Band gaps of crystals that contain hydrogen

The band gaps of 19 crystals that contain hydrogen in this table come from r2SCAN+rVV10 calculations in VASP 6.6.1. The crystal structures were relaxed beforehand with PBE+D3(BJ). The atomic mass column is taken from the chemical formula alone.

```
crystal,structure,mean atomic mass (u),band gap (eV)
Li2H2SO,Pm,11,3.946
AlH4NF4,I4/mcm,12,7.273
Ba2SnPbH8,P4mm,51,0.201
CoSnH3,Cmcm,36,0.000
GaH4NF4,I4/mcm,16,5.977
AgPH2O2,C2/m,29,2.433
SnH4,Pban,25,5.072
HfSb2H2O6,P-3m1,47,3.294
AlHO2,Cmc2_1,15,6.119
AlCuH4,Cmmm,16,0.000
GaAuH4,Cmmm,45,0.000
Ba2HgSnH8,P4mm,50,0.000
CuH2SO5,P-1,20,1.424
Mg4H2O5,P-3m1,16,5.162
Li2H2SeO,Pm,18,2.405
Ga3P3H2,R3m,38,1.730
LiPH2O2,C2/m,12,5.549
NiSnH3,Cmcm,36,0.000
NaBH4O4,P2_1/c,10,5.608
```

Crystals with a higher mean atomic mass mostly have a smaller band gap. An exception: HfSb2H2O6 has a higher mean atomic mass than AlCuH4 (47 u against 16 u), while its band gap is larger (3.294 eV against 0.000 eV). Averaged over the 5 crystals that contain tin, the band gap is 1.055 eV. The remaining crystals average 3.637 eV.